Mean nearest-neighbour distance, formation energy and maximum zone-centre phonon frequency without LO shift for a set of crystals of space group P4/mmm

This table contains mean nearest-neighbour distance, formation energy and maximum zone-centre phonon frequency without LO shift of 12 crystals of space group P4/mmm. The values come from PBEsol calculations run in VASP 6.6.1.

<table>
<tr><th>crystal</th><th>mean nearest-neighbour distance (Å)</th><th>formation energy (eV/atom)</th><th>max. phonon at Γ, no LO shift (cm⁻¹)</th></tr>
<tr><td>LiCdAu6</td><td>2.8292</td><td>−0.243</td><td>324</td></tr>
<tr><td>HfTaMo2</td><td>2.7847</td><td>−0.089</td><td>211</td></tr>
<tr><td>HfNbNi2</td><td>2.6616</td><td>−0.229</td><td>199</td></tr>
<tr><td>Mg4GeC</td><td>2.5147</td><td>0.115</td><td>380</td></tr>
<tr><td>Ag2ClF</td><td>2.5033</td><td>−0.627</td><td>262</td></tr>
<tr><td>Al4CoRh</td><td>2.4609</td><td>−0.554</td><td>406</td></tr>
<tr><td>CoNiSi4</td><td>2.3014</td><td>−0.560</td><td>429</td></tr>
<tr><td>NaPbO2</td><td>2.2690</td><td>−1.227</td><td>419</td></tr>
<tr><td>ZrHf3N4</td><td>2.2394</td><td>−1.975</td><td>550</td></tr>
<tr><td>Ba2ZrNbO6</td><td>2.2230</td><td>−3.169</td><td>648</td></tr>
<tr><td>HfTiO4</td><td>2.1124</td><td>−3.234</td><td>702</td></tr>
<tr><td>AlMoN2</td><td>2.0790</td><td>−0.632</td><td>553</td></tr>
</table>

HfTiO4 has the highest maximum zone-centre phonon frequency without LO shift, at 702 cm⁻¹. HfNbNi2 has the lowest, at 199 cm⁻¹. The data show a tendency for mean nearest-neighbour distance to decrease as maximum zone-centre phonon frequency without LO shift increases: entries with a higher maximum zone-centre phonon frequency without LO shift mostly have a smaller mean nearest-neighbour distance.

The tendency does not hold for LiCdAu6 compared with HfNbNi2. With maximum zone-centre phonon frequency without LO shift values of 324 cm⁻¹ and 199 cm⁻¹, their mean nearest-neighbour distances are 2.8292 Å and 2.6616 Å, so the mean nearest-neighbour distance of LiCdAu6 is larger. Averaged over the 3 entries that contain oxygen, the maximum zone-centre phonon frequency without LO shift is 590 cm⁻¹, compared with 368 cm⁻¹ for the rest.